Using the unnamed code and HSE06, I worked out the band gaps of 8 crystals of three elements. The results are gathered in the table. The geometries were relaxed beforehand, using PBE. No calculation lies behind the mean atomic mass. The formula fixes it.

```
crystal   structure  mean atomic mass (u)  band gap (eV)
YTaO4         P-4m2                 55.64           3.94
HfTiO4         P2/c                 48.39           4.43
GaIn4Bi5        R3m                157.39           0.00
ZnCdBi4        F222                168.95           0.00
TaAlO4       Cmc2_1                 45.32           4.91
V2Cd2O7        C2/m                 39.88           3.91
CdCuF4       I4/mcm                 41.99           5.00
AlPO4           I-4                 20.33           7.44
```

Crystals with a larger band gap mostly turn out to have a lower mean atomic mass. The rule does not hold for HfTiO4 compared with V2Cd2O7. Its band gap is larger (4.43 eV versus 3.91 eV), but its mean atomic mass is higher (48.39 u versus 39.88 u). Splitting the table in two, I get a mean band gap of 4.93 eV for the 5 crystals that contain oxygen and of 1.67 eV for the rest.